## Minimum direct gap, ionisation energy, electron affinity and surface energy of films that contain selenium, calculated values

I computed the minimum direct gap, ionisation energy, electron affinity and surface energy for 12 films that contain selenium with PBE, using VASP, and collect the results in the following table.

```
crystal            crystal structure    film  minimum direct gap (eV)  ionisation energy (eV)  electron affinity (eV)  surface energy (J/m²)
SnPb4Se3S2(11-20)               R-3m   6.5 Å                      0.2                   4.089                     3.9                  0.456
Cd5Se2S3(11-20)                  R3m   8.5 Å                      1.5                   5.890                     4.4                  0.292
Mg3Te2Se(10-10)               P6_3mc  11.7 Å                      2.1                   5.669                     3.5                  0.285
Pb5SeS4(010)                    C2/m   8.6 Å                      1.4                   4.658                     3.3                  0.242
CdSe(10-10)                 wurtzite   7.6 Å                      1.3                   5.723                     4.4                  0.232
ZnSe(11-20)                 wurtzite  10.1 Å                      1.9                   5.800                     3.9                  0.267
Cd5TeSe4(100)                  I-4m2   8.9 Å                      1.2                   5.498                     4.3                  0.241
ZnCdSe2(11-20)                   R3m  16.8 Å                      1.2                   5.646                     4.5                  0.237
SnPbSe2(100)                  P4/nmm   6.5 Å                      1.0                   4.505                     4.0                  0.352
Pb6SeS5(010)                    C2/m  12.8 Å                      1.1                   4.592                     3.4                  0.282
Zn2CdSe3(11-20)                 P3m1   8.3 Å                      1.6                   5.736                     4.1                  0.249
SnPb4Se5(100)                 I4/mmm   8.8 Å                      0.9                   4.529                     3.6                  0.234
```

No clear tendency links the electron affinity to the surface energy among these crystals. For Pb5SeS4(010) the surface energy is 0.242 J/m², for Cd5TeSe4(100) it is 0.241 J/m², nearly the same value. The electron affinity, in contrast, is 3.3 eV for Pb5SeS4(010) and 4.3 eV for Cd5TeSe4(100).